For 12 crystals of four elements, the net spin moments per atom were calculated with WC using SIESTA, and the results are collected below. The structures had been relaxed with PBE before these calculations. Unlike the calculated columns, the mean atomic mass comes from the formula.

```
crystal      structure  mean atomic mass (u)  net moment per atom (μB)
CaTi4Cu3O12       Im-3                 30.71                     0.000
Ba3NaRu2O9    P6_3/mmc                 52.07                     0.000
V3Co4NiSi4          Pm                 46.63                     0.150
CoNiPdPt          Cmmm                104.78                     0.799
FeCoAgPb         F-43m                107.46                     1.104
LiFe3Co3Si4        R3m                 42.15                     0.519
MgCoPCl          I-4m2                 37.42                     0.510
HfFeCu6Sb4        I4mm                 91.89                     0.248
LiFe3Co3Ge4        R3m                 58.34                     0.547
CrAlCdS4          Imma                 45.66                     0.429
Fe3Ni2AgPt6       C2/m                130.27                     1.142
Mn2AlInCo4        R-3m                 60.93                     1.043
```

A higher mean atomic mass mostly goes with a larger net spin moment per atom, though not in every case. Exceptions exist. One is Ba3NaRu2O9, whose mean atomic mass of 52.07 u is higher than the 37.42 u of MgCoPCl, while its net spin moment per atom of 0.000 μB is smaller than the 0.510 μB of MgCoPCl.